Density and volume per atom of crystals that contain tellurium

Listed below are 10 crystals that contain tellurium together with their density and volume per atom, as obtained from calculations with Stillinger-Weber in LAMMPS. The mean atomic mass in the table is not a calculated result but follows directly from the chemical formula.

| crystal | structure | density (g/cm³) | volume per atom (Å³) | mean atomic mass (u) |
|---|---|---|---|---|
| Zn3Cd2Te2S3 | R3m | 5.134 | 25.0 | 77.23 |
| Zn3Te2S | Cm | 5.256 | 25.5 | 80.57 |
| Zn8Te4Se3S | I-4m2 | 5.348 | 25.3 | 81.40 |
| Zn2Cd3Te4Se | I-4m2 | 5.780 | 30.4 | 105.74 |
| Cd5Te2Se3 | R3m | 5.816 | 30.1 | 105.42 |
| Cd2TeSe | Cm | 5.828 | 30.7 | 107.85 |
| Cd3Te2Se | P31m | 5.849 | 31.8 | 111.90 |
| Cd3HgTe4 | P3m1 | 6.417 | 33.9 | 131.03 |
| CdHgTeSe | R3m | 7.032 | 30.7 | 129.89 |
| CdHg4Te5 | Imm2 | 7.639 | 33.8 | 155.28 |

Crystals with a higher mean atomic mass tend to have a higher density as well, although the relation is not strict. A counterexample is provided by Zn2Cd3Te4Se and Cd5Te2Se3. The former has the higher mean atomic mass, 105.74 u as opposed to 105.42 u, but the lower density, 5.780 g/cm³ as opposed to 5.816 g/cm³.

Among the entries, CdHg4Te5 has the highest density, at 7.639 g/cm³, and Zn3Cd2Te2S3 has the lowest density, at 5.134 g/cm³. The 3 crystals that contain mercury have a mean density of 7.029 g/cm³, compared with 5.573 g/cm³ for the remaining ones.